## Bulk modulus and Young's modulus of crystals of three elements

Calculations with MACE-MPA-0 in MACE provide the bulk modulus and Young's modulus of the 9 crystals of three elements compiled below.

| crystal | bulk modulus (GPa) | Young's modulus (GPa) |
|---|---|---|
| Si2GeSn2 (R3m) | 55.87 | 53 |
| Si5GeSn2 (Cmm2) | 69.35 | 79 |
| La2MnGa6 (Fm-3m) | 60.15 | 101 |
| Ni2SnBi (P-6m2) | 88.69 | 109 |
| ScBS3 (I-4m2) | 92.05 | 123 |
| AlNi2As (Pmn2_1) | 131.61 | 125 |
| HfSi2O6 (C2/c) | 94.60 | 137 |
| MgSnN2 (P3m1) | 116.33 | 139 |
| Co6PbSb (P4/mmm) | 161.85 | 149 |

A higher Young's modulus generally goes with a higher bulk modulus in this set. Comparing La2MnGa6 with Si5GeSn2 gives a counterexample. The Young's modulus of La2MnGa6 (101 GPa) exceeds that of Si5GeSn2 (79 GPa), while the bulk modulus of La2MnGa6 (60.15 GPa) is lower than that of Si5GeSn2 (69.35 GPa). The bulk modulus of Co6PbSb, 161.85 GPa, is the highest bulk modulus in the set. At the other end lies Si2GeSn2, with 55.87 GPa. Separating the 3 crystals that contain silicon from the others gives mean bulk modulus values of 73.27 GPa and 108.45 GPa, respectively.